Band gaps of crystals that contain germanium

The workflow computed band gaps for 8 crystals that contain germanium. It used PBE as the method and FLEUR as the program. The results are collected in the following table. The calculations start from structures that had already been relaxed with PBE+D3(BJ). The column for mean atomic mass does not come from the calculations. It is derived from the formula of each crystal.

| crystal | structure | mean atomic mass (u) | band gap (eV) |
|---|---|---|---|
| GeSeS | P3m1 | 61.2 | 0.000 |
| Ni2Pt3Si3Ge2 | Cmmm | 93.2 | 0.000 |
| GeSnSe4 | C2/m | 84.5 | 0.000 |
| GeSnSe4 | P2/m | 84.5 | 0.000 |
| GeSnSe2S2 | P2/m | 68.9 | 0.272 |
| GeSe2 | Ibam | 76.9 | 0.602 |
| GeSeS | Ima2 | 61.2 | 1.117 |
| GeSiC2 | P-6m2 | 31.2 | 1.345 |

The mean band gap is 0.091 eV for the 3 crystals that contain tin and 0.613 eV for all others. The mean atomic mass and the band gap mostly move in opposite directions. Where the mean atomic mass is higher, the band gap is usually smaller. The tendency does not hold for every pair. For GeSe2, the mean atomic mass is higher than for GeSeS (P3m1) (76.9 u and 61.2 u), but the band gap is larger (0.602 eV and 0.000 eV).